Below are 18 films with (010) faces. The electron affinity, ionisation energy, surface energy and mean nearest-neighbour distance in the table come from PBEsol calculations run in Quantum ESPRESSO 7.5.

<table>
<tr><th>crystal</th><th>crystal structure</th><th>film</th><th>electron affinity (eV)</th><th>ionisation energy (eV)</th><th>surface energy (J/m²)</th><th>mean nearest-neighbour distance (Å)</th></tr>
<tr><td>YTlBr4(010)</td><td>Cmmm</td><td>10.5 Å</td><td>3.580</td><td>6.645</td><td>0.0</td><td>2.85</td></tr>
<tr><td>PbCl2(010)</td><td>Pnma</td><td>4.5 Å</td><td>4.016</td><td>7.161</td><td>0.1</td><td>2.77</td></tr>
<tr><td>Rb2S(010)</td><td>Pnma</td><td>5.0 Å</td><td>0.957</td><td>2.247</td><td>0.2</td><td>3.12</td></tr>
<tr><td>Zn2Cd2TeSe3(010)</td><td>Cm</td><td>6.3 Å</td><td>3.822</td><td>5.617</td><td>0.3</td><td>2.49</td></tr>
<tr><td>ZnCd3Se4(010)</td><td>Cm</td><td>8.4 Å</td><td>4.197</td><td>5.824</td><td>0.3</td><td>2.50</td></tr>
<tr><td>HfMoO5(010)</td><td>Cm</td><td>9.6 Å</td><td>5.495</td><td>6.994</td><td>0.3</td><td>1.85</td></tr>
<tr><td>Bi2O3(010)</td><td>P2_1/c</td><td>8.1 Å</td><td>2.750</td><td>5.105</td><td>0.4</td><td>2.13</td></tr>
<tr><td>CuAsS(010)</td><td>Pnma</td><td>3.8 Å</td><td>4.985</td><td>5.037</td><td>0.4</td><td>2.20</td></tr>
<tr><td>BaSr4O5(010)</td><td>Immm</td><td>7.8 Å</td><td>1.239</td><td>3.394</td><td>0.5</td><td>2.53</td></tr>
<tr><td>B4PN3(010)</td><td>Cm</td><td>6.8 Å</td><td>3.619</td><td>5.626</td><td>0.7</td><td>1.56</td></tr>
<tr><td>KY2AgO4(010)</td><td>C2/m</td><td>6.8 Å</td><td>1.467</td><td>4.096</td><td>0.9</td><td>2.13</td></tr>
<tr><td>ZrTiO4(010)</td><td>Pc</td><td>9.9 Å</td><td>3.973</td><td>7.583</td><td>0.9</td><td>1.89</td></tr>
<tr><td>Y2Sc2AlPN4(010)</td><td>Imm2</td><td>4.5 Å</td><td>2.740</td><td>2.769</td><td>1.1</td><td>2.11</td></tr>
<tr><td>HfSnO4(010)</td><td>P2_1/c</td><td>7.2 Å</td><td>5.429</td><td>7.741</td><td>1.4</td><td>2.00</td></tr>
<tr><td>Ti2N2O(010)</td><td>Cc</td><td>5.1 Å</td><td>4.213</td><td>5.960</td><td>1.4</td><td>1.86</td></tr>
<tr><td>AlBN2(010)</td><td>Cm</td><td>5.4 Å</td><td>2.977</td><td>5.134</td><td>1.6</td><td>1.56</td></tr>
<tr><td>ZrHfO4(010)</td><td>Pc</td><td>10.1 Å</td><td>3.634</td><td>7.091</td><td>1.9</td><td>2.05</td></tr>
<tr><td>HfO2(010)</td><td>P2_12_12</td><td>5.1 Å</td><td>1.889</td><td>4.878</td><td>2.5</td><td>1.96</td></tr>
</table>

The surface energy and the mean nearest-neighbour distance tend to move in opposite directions in this table. An exception to this is KY2AgO4(010) compared with HfMoO5(010). Its surface energy is higher (0.9 J/m² against 0.3 J/m²), and still its mean nearest-neighbour distance (2.13 Å) is larger than that of HfMoO5(010) (1.85 Å). The same happens with ZrHfO4(010) and B4PN3(010). Although ZrHfO4(010) has the higher surface energy, 1.9 J/m² against 0.7 J/m², its mean nearest-neighbour distance of 2.05 Å is larger than that of B4PN3(010), which is 1.56 Å.